The following table gives the Poisson's ratio and band gap of 11 crystals of space group Pm-3m that contain sulfur, as calculated in VASP 6.6.1 with PBEsol.

```
crystal  Poisson's ratio  band gap (eV)
YPb3S4             0.351          0.000
LaLu3S4            0.321          0.000
La4Te3S            0.318          0.000
MgPb3S4            0.266          0.000
Ba4TeS3            0.262          1.770
BaSr3S4            0.243          2.122
BaCa3S4            0.242          1.890
Li8S3O             0.239          2.905
Ca4Te3S            0.238          1.494
SrCa3S4            0.227          2.180
CaMg3S4            0.223          2.366
```

The highest Poisson's ratio in the table belongs to YPb3S4 (0.351), and the lowest belongs to CaMg3S4 (0.223). The Poisson's ratio and the band gap mostly move in opposite directions. A crystal with a higher Poisson's ratio usually has a smaller band gap. Comparing BaSr3S4 with Ca4Te3S shows an exception. The Poisson's ratio of BaSr3S4 is higher (0.243 against 0.238), while its band gap is larger (2.122 eV against 1.494 eV). Splitting the table by whether the crystals contain calcium gives 4 crystals with a mean Poisson's ratio of 0.232, and a mean of 0.286 for the rest. With PBEsol, calculated band gaps tend to come out smaller than the measured values.